Crystals of space group C2 and their minimum optical phonon frequency, mean nearest-neighbour distance and Debye temperature

Here you find calculated minimum optical phonon frequency, mean nearest-neighbour distance and Debye temperature for 14 crystals of space group C2. The method is MACE-MPA-0, and the program is MACE.

\begin{tabular}{lrrr}
\hline
crystal & min. optical phonon at Γ (cm⁻¹) & mean nearest-neighbour distance (Å) & elastic Debye temperature (K) \\
\hline
Si2CO6 & 132.59 & 1.4957 & 733 \\
Si3SeO8 & 30.70 & 1.6441 & 456 \\
LuInSi2O7 & 99.04 & 1.7398 & 493 \\
GaB6As & 38.36 & 1.8195 & 434 \\
LuYTa2O8 & 99.29 & 1.9739 & 417 \\
Tl3Cu5O4 & 21.51 & 2.0174 & 92 \\
Ti5NbC2N2 & 174.81 & 2.0985 & 649 \\
SrCdAg4O4 & 39.25 & 2.1414 & 143 \\
Li2ZnSiSe2S2 & 79.87 & 2.2874 & 294 \\
Al2Cu2SeS3 & 70.03 & 2.3106 & 346 \\
ZnAu2SiSe2S2 & 13.19 & 2.3123 & 167 \\
Li2Ga2TeS3 & 76.19 & 2.3892 & 274 \\
Al8CoCu3 & 96.04 & 2.4818 & 411 \\
Ga3In2As5 & 66.97 & 2.5333 & 248 \\
\hline
\end{tabular}

Crystals with a higher minimum optical phonon frequency tend to have a higher Debye temperature as well. Compare Li2ZnSiSe2S2 (minimum optical phonon frequency 79.87 cm⁻¹, Debye temperature 294 K) with Si3SeO8 (minimum optical phonon frequency 30.70 cm⁻¹, Debye temperature 456 K). Li2ZnSiSe2S2 has the higher minimum optical phonon frequency, yet the lower Debye temperature. Tl3Cu5O4 has the lowest Debye temperature of all entries. Si2CO6 has the highest Debye temperature. Whether all of these crystals can be made is not clear from these calculations. Some of them exist only on paper.